The table below lists the maximum atomic spin moment, work function and surface energy of 6 films that contain chromium, all calculated with LDA in Quantum ESPRESSO.

| crystal | crystal structure | film | max. spin moment of an atom (μB) | work function (eV) | surface energy (J/m²) |
|---|---|---|---|---|---|
| CrAgTeSe(11-20) | R3m | 7.5 Å | 2.821 | 4.88 | 0.58 |
| CrCuSe2(11-20) | R3m | 7.3 Å | 2.763 | 4.88 | 0.67 |
| CrSb(10-10) | NiAs type | 13.5 Å | 2.756 | 4.97 | 1.33 |
| MnCrGe2(110) | Heusler | 8.2 Å | 2.063 | 4.81 | 1.23 |
| Cr3Fe2(100) | C2/m | 17.1 Å | 1.570 | 4.64 | 3.62 |
| CrCoAs(100) | P4/nmm | 3.5 Å | 0.004 | 5.00 | 2.00 |

In most of the table, the maximum atomic spin moment falls as the surface energy rises, so that a higher surface energy tends to come with a smaller maximum atomic spin moment. One exception: CrSb(10-10) has a higher surface energy than MnCrGe2(110) (1.33 J/m² against 1.23 J/m²), while its maximum atomic spin moment is larger (2.756 μB against 2.063 μB).